Crystals that contain hafnium: formation energy and density of states near the Fermi level

The formation energy and density of states near the Fermi level shown here were calculated for 14 crystals that contain hafnium with VASP 6.6.1 at the PBE level.

<table>
<tr><th>crystal</th><th>structure</th><th>formation energy (eV/atom)</th><th>DOS within 0.2 eV of the Fermi level (states/eV per atom)</th></tr>
<tr><td>ZrHfSiN3</td><td>P3m1</td><td>−1.01</td><td>0.3</td></tr>
<tr><td>HfTiSbP</td><td>P6_3mc</td><td>−0.95</td><td>0.3</td></tr>
<tr><td>HfCo2Si2</td><td>I4/mmm</td><td>−0.76</td><td>0.5</td></tr>
<tr><td>Hf2ZnPt</td><td>P4mm</td><td>−0.58</td><td>0.6</td></tr>
<tr><td>HfGa6W</td><td>C2/m</td><td>−0.13</td><td>0.4</td></tr>
<tr><td>Hf2Ge2TeO</td><td>P4mm</td><td>−0.86</td><td>0.2</td></tr>
<tr><td>Hf2PC</td><td>R-3m</td><td>−1.11</td><td>0.3</td></tr>
<tr><td>HfMn</td><td>WC type</td><td>0.24</td><td>1.0</td></tr>
<tr><td>HfNbFe4</td><td>F-43m</td><td>−0.24</td><td>1.1</td></tr>
<tr><td>Zr4HfCN4</td><td>R3m</td><td>−1.62</td><td>0.3</td></tr>
<tr><td>Hf3TiC3N</td><td>R3m</td><td>−1.20</td><td>0.1</td></tr>
<tr><td>ZrHfTiSe6</td><td>P3m1</td><td>−0.91</td><td>0.5</td></tr>
<tr><td>ZrHfAlNi</td><td>F-43m</td><td>0.03</td><td>1.7</td></tr>
<tr><td>Hf3Ga2W3</td><td>R32</td><td>0.02</td><td>1.1</td></tr>
</table>

Most crystals with a higher density of states near the Fermi level also have a higher formation energy, with some exceptions. The trend does not always hold. ZrHfSiN3 has a higher density of states near the Fermi level than Hf2Ge2TeO (0.3 states/eV per atom against 0.2 states/eV per atom), yet its formation energy is lower: −1.01 eV/atom compared with −0.86 eV/atom. The mean density of states near the Fermi level is 0.2 states/eV per atom among the 3 crystals that contain carbon and 0.7 states/eV per atom among the others. ZrHfAlNi has the highest density of states near the Fermi level in the table (1.7 states/eV per atom), and Hf3TiC3N has the lowest density of states near the Fermi level (0.1 states/eV per atom).